# Crystals that contain indium and their calculated Debye temperature, shear modulus and formation energy

The table below lists the Debye temperature, shear modulus and formation energy of 7 crystals that contain indium, all of which were calculated with MACE-MPA-0+D3(BJ) in MACE.

```
crystal       structure  elastic Debye temperature (K)  shear modulus (GPa)  formation energy (eV/atom)
Al5In3O12            P1                            662                  104                      -2.628
YScInN3            Imm2                            603                  115                      -1.254
LuAl2InO6            Cm                            484                   67                      -3.014
Ga3In3AsP5           Cm                            315                   34                      -0.263
In4SbP3           P-43m                            238                   23                      -0.109
Al3In3Sb4As2         Cm                            224                   21                      -0.110
LiInSe2           P-4m2                            202                   15                      -0.884
```

- Within the table, Al5In3O12 has the highest Debye temperature, at 662 K, while LiInSe2 has the lowest, at 202 K.
- The shear modulus and the Debye temperature broadly rise together: crystals whose shear modulus is higher usually also have a higher Debye temperature.
- One pair that departs from this trend is YScInN3 and Al5In3O12. Although the shear modulus of YScInN3 is higher (115 GPa compared with 104 GPa), its Debye temperature of 603 K is lower than the 662 K found for Al5In3O12.